The maximum shift of a host atom and defect formation energy of point defects in crystals that contain tantalum

For 7 point defects in crystals that contain tantalum, the table gives the maximum shift of a host atom and defect formation energy as calculated with LDA in VASP.

| crystal | crystal structure | defect | max. shift of a host atom (Å) | defect formation energy (eV) |
|---|---|---|---|---|
| TaNb3N4 | Pmm2 | C interstitial, cell of 33 atoms | 0.735 | 5.389 |
| Li2TaNbO6 | R3 | Li interstitial, cell of 41 atoms | 0.427 | -0.875 |
| HfTaC2 | R-3m | Ta-on-Hf antisite, cell of 28 atoms | 0.030 | 0.900 |
| TiTaAl4 | Amm2 | Ta vacancy, cell of 35 atoms | 0.074 | 1.108 |
| K2TaNbO6 | P4/mmm | K vacancy, cell of 29 atoms | 0.061 | 4.897 |
| TaNbO5 | Pm | Ta interstitial, cell of 29 atoms | 0.878 | 0.954 |
| TaNbVC3 | P3m1 | V-on-Nb antisite, cell of 24 atoms | 0.110 | 0.401 |

No crystal in the table exceeds the defect formation energy of the C interstitial in TaNb3N4 (5.389 eV), and none falls below that of the Li interstitial in Li2TaNbO6 (-0.875 eV). The values of maximum shift of a host atom and defect formation energy in the table appear unrelated. The defects are neutral, and their energies refer to atoms exchanged with the pure elements.